# Crystals of space group P2/m: shear modulus, minimum optical phonon frequency and density

The table lists the shear modulus, minimum optical phonon frequency and density of 16 crystals of space group P2/m, calculated with PBEsol in the unnamed code.

| crystal | shear modulus (GPa) | min. optical phonon at Γ (cm⁻¹) | density (g/cm³) |
|---|---|---|---|
| TiMo3 | 89.7 | 185.67 | 9.1 |
| ZrVMo2 | 51.0 | 143.23 | 8.7 |
| WMo3 | 135.1 | 141.37 | 12.7 |
| ScVMo2 | 51.7 | 125.53 | 7.6 |
| Zr5HfN6 | 159.9 | 125.08 | 8.5 |
| SrCu2N2 | 53.2 | 75.21 | 5.9 |
| BaSrMg4Sb4 | 26.3 | 64.95 | 4.4 |
| Ta5Nb | 62.9 | 63.71 | 15.6 |
| SrCaMg4Sb4 | 27.2 | 61.91 | 4.1 |
| CaMgZn4As4 | 33.8 | 59.59 | 5.3 |
| LaVMo2 | 26.0 | 56.77 | 8.3 |
| ZrHfW2O8 | 71.8 | 55.50 | 8.9 |
| Pt8Si3Ge | 74.6 | 43.46 | 15.3 |
| Pb2SeS | 31.4 | 33.72 | 8.1 |
| LaLuF6 | 33.8 | −59.77 | 5.7 |
| TaSbO5 | 68.8 | −83.86 | 6.7 |

As a rule, a higher shear modulus goes with a higher density, though not in every case. Compare Zr5HfN6 (shear modulus 159.9 GPa, density 8.5 g/cm³) with Ta5Nb (shear modulus 62.9 GPa, density 15.6 g/cm³). The shear modulus is higher for Zr5HfN6, but the density is lower, contrary to the tendency. Among the 3 crystals that contain magnesium, the shear modulus averages 29.1 GPa, and among the others it averages 70.0 GPa. Of the crystals listed, Zr5HfN6 has the highest shear modulus, 159.9 GPa, and LaVMo2 has the lowest, 26.0 GPa.

Where a phonon frequency in the table is negative, it is to be read as imaginary, and the structure is then not stable in this form.